A table of degree of spin polarisation near the Fermi level, volume per atom and density for crystals that contain iron

Each row is one of 8 crystals that contain iron, and the columns give its degree of spin polarisation near the Fermi level, volume per atom and density as calculated with PBEsol using Quantum ESPRESSO 7.5.

```
crystal  structure  degree of spin polarisation (%)  volume per atom (Å³)  density (g/cm³)
ZnFeO2      P4/mmm                               98                   9.9            6.451
Mn2FeNi     P4/mmm                               30                  11.2            8.312
FeCoSb4       P2/m                               13                  19.5            8.542
Mn2FeCo     P4/mmm                               78                  10.8            8.613
Fe2CoNi     P4/mmm                               78                  11.0            8.655
MnFeNi2     P4/mmm                               36                  10.8            8.738
Fe2CoPt       Pmmm                               62                  12.2           12.487
MnFePt2     P4/mmm                               19                  13.6           15.262
```

Among these crystals, FeCoSb4 has the lowest degree of spin polarisation near the Fermi level (13 %) and ZnFeO2 the highest (98 %). In most cases a crystal with a higher degree of spin polarisation near the Fermi level than another has a smaller volume per atom. MnFeNi2 and Fe2CoNi break the rule: Fe2CoNi has a higher degree of spin polarisation near the Fermi level (78 % against 36 %) and still a larger volume per atom (11.0 Å³ against 10.8 Å³).